## Calculated change in volume per atom and distance to the site's neighbours for point defects in crystals that contain nitrogen

All values in the following table come from PBEsol calculations in VASP and give the change in volume per atom and distance to the site's neighbours of 16 point defects in crystals that contain nitrogen.

| crystal | crystal structure | defect | change in volume (%) | mean distance to neighbours (Å) |
|---|---|---|---|---|
| La2Hf3CN4 | R-3m | 25% O | -0.53 | 2.2474 |
| Y2ScGaN4 | R-3m | 12.5% Ca | -0.06 | 2.4105 |
| Al2Ga2AsN3 | Pm | 16.7% C | -0.05 | 1.9892 |
| Al2In3As4N | R3m | Ga-doped, cell of 30 atoms | -0.03 | 2.4563 |
| CrWN2 | Pmm2 | 12.5% Ta | 0.40 | 2.1390 |
| ScAl6GaN8 | C2/m | 4.17% C | 0.59 | 2.0614 |
| SiGe5N8 | Pm | 20% Al | 0.73 | 1.8559 |
| TaMo3N4 | P-6m2 | 25% C | 1.41 | 2.1900 |
| LiH2N | I-4 | 12.5% C | 2.05 | 1.1187 |
| InN | wurtzite | 25% C, −1.5% biaxial strain in the (0001) plane | 2.05 | 2.1953 |
| GaAlN2 | P3m1 | S-doped, −2% biaxial strain in the (0001) plane, cell of 36 atoms | 2.45 | 2.2279 |
| GaInN2 | P-4m2 | Sn-doped, cell of 32 atoms | 2.54 | 2.0953 |
| MoN | P6_3/mmc | Ce-doped, cell of 32 atoms | 2.91 | 2.3398 |
| Si5GeN8 | I-4 | 6.25% S | 4.68 | 2.1992 |
| AlGa3P2N2 | P3m1 | 25% S | 7.68 | 2.3699 |
| NbN | WC type | 25% Bi | 11.83 | 2.4216 |

Of all the crystals in the table, Ga-doped Al2In3As4N has the largest distance to the site's neighbours at 2.4563 Å, while LiH2N with 12.5% C has the smallest at 1.1187 Å. No clear trend links the change in volume per atom to the distance to the site's neighbours in the data shown here.